This table collects the calculated surface energy and minimum direct gap of 8 films that contain sodium. All values come from PBE calculations carried out in VASP.

```
crystal         crystal structure    film  surface energy (J/m²)  minimum direct gap (eV)
NaYbS2(11-20)                R-3m   5.9 Å                    0.9                      1.8
CsNa2BO3(100)                Pmmn  11.7 Å                    0.6                      2.3
Na4ZrCO6(100)                  C2  14.0 Å                    0.5                      3.1
Na3Ag2Cl5(100)               C2/m  17.2 Å                    0.4                      2.4
NaLaSeO(11-20)                R3m  12.0 Å                    0.4                      1.8
NaBiO2(001)                  C2/c   7.2 Å                    0.3                      1.4
Na2Ag2TeO(100)               Cmm2  12.2 Å                    0.2                      1.2
Na3AsSe4(100)             P-42_1c  18.6 Å                    0.2                      0.7
```

Crystals with a larger minimum direct gap tend to have a higher surface energy as well. The tendency does not hold for Na3Ag2Cl5(100) and NaYbS2(11-20). Here the crystal with the larger minimum direct gap, Na3Ag2Cl5(100) (2.4 eV against 1.8 eV), has the lower surface energy (0.4 J/m² against 0.9 J/m²).